The table lists the degree of spin polarisation near the Fermi level and density of states near the Fermi level of 11 crystals that contain cobalt. All values were calculated with LAK in VASP. The crystal structures were relaxed beforehand with PBE.

| crystal | structure | degree of spin polarisation (%) | DOS within 0.2 eV of the Fermi level (states/eV per atom) |
|---|---|---|---|
| Co2NiRu | P-6m2 | 45.4 | 1.00 |
| CoPt | P4/mmm | 64.0 | 0.73 |
| MnAl4CoNi4 | P4mm | 4.4 | 0.42 |
| FeCoNi2 | F-43m | 74.7 | 1.00 |
| Fe4Co3Pt | Cmmm | 60.2 | 0.63 |
| FeCoPd | I4mm | 62.2 | 0.57 |
| CoNi2Pd | F-43m | 72.9 | 0.81 |
| Al2CoCu | P4/mmm | 29.5 | 0.35 |
| CoCu | Cmme | 52.7 | 0.61 |
| Fe3Co3Pt2 | P-4m2 | 63.8 | 0.63 |
| Al4Co | R-3m | 20.0 | 0.36 |

As a rule, a higher density of states near the Fermi level goes with a higher degree of spin polarisation near the Fermi level in this table. The tendency does not hold for Co2NiRu and Fe3Co3Pt2. The density of states near the Fermi level of Co2NiRu is 1.00 states/eV per atom, that of Fe3Co3Pt2 is 0.63 states/eV per atom. The degree of spin polarisation near the Fermi level of Co2NiRu is 45.4 %, that of Fe3Co3Pt2 is 63.8 %, so it is lower for Co2NiRu. 3 crystals in the table contain aluminium. Their mean density of states near the Fermi level is 0.38 states/eV per atom. The mean for the others is 0.75 states/eV per atom.